### Formation energy, density and volume per atom of crystals of space group Imm2

We calculate the formation energy, density and volume per atom of 10 crystals of space group Imm2 with PBE in the unnamed code and collect the values in the table below. We obtain the mean atomic mass from the formula, not from the calculations.

| crystal | mean atomic mass (u) | formation energy (eV/atom) | density (g/cm³) | volume per atom (Å³) |
|---|---|---|---|---|
| BaMnPbBi | 152.11 | −0.2228 | 7.6 | 33.1 |
| GaIn2As3 | 87.35 | −0.2662 | 5.3 | 27.5 |
| BaMnPbSb | 130.31 | −0.3001 | 6.8 | 31.8 |
| In2Te3 | 122.49 | −0.3103 | 5.3 | 38.2 |
| PtWSe2S2 | 100.16 | −0.3214 | 7.5 | 22.2 |
| BaMnPbAs | 118.60 | −0.3643 | 6.9 | 28.7 |
| NbPtSe2S2 | 85.01 | −0.5646 | 6.5 | 21.7 |
| Al8Ni2CuAgPt4 | 80.31 | −0.6660 | 9.4 | 14.1 |
| ZrHf2TaNbN5 | 79.21 | −1.3757 | 11.5 | 11.4 |
| SrTi2PbO6 | 48.65 | −2.7158 | 6.4 | 12.6 |

The volume per atom ranges from 11.4 Å³ for ZrHf2TaNbN5 to 38.2 Å³ for In2Te3. Crystals with a higher mean atomic mass mostly have a larger volume per atom as well. Compare BaMnPbBi with In2Te3: BaMnPbBi has the higher mean atomic mass (152.11 u versus 122.49 u) but the smaller volume per atom (33.1 Å³ versus 38.2 Å³). BaMnPbAs 28.7 Å³, BaMnPbSb 31.8 Å³, BaMnPbBi 33.1 Å³: each step moves one element down its group, and each step raises the volume per atom. Of the crystals, 3 contain barium. Their mean volume per atom is 31.2 Å³, compared with 21.1 Å³ for the rest.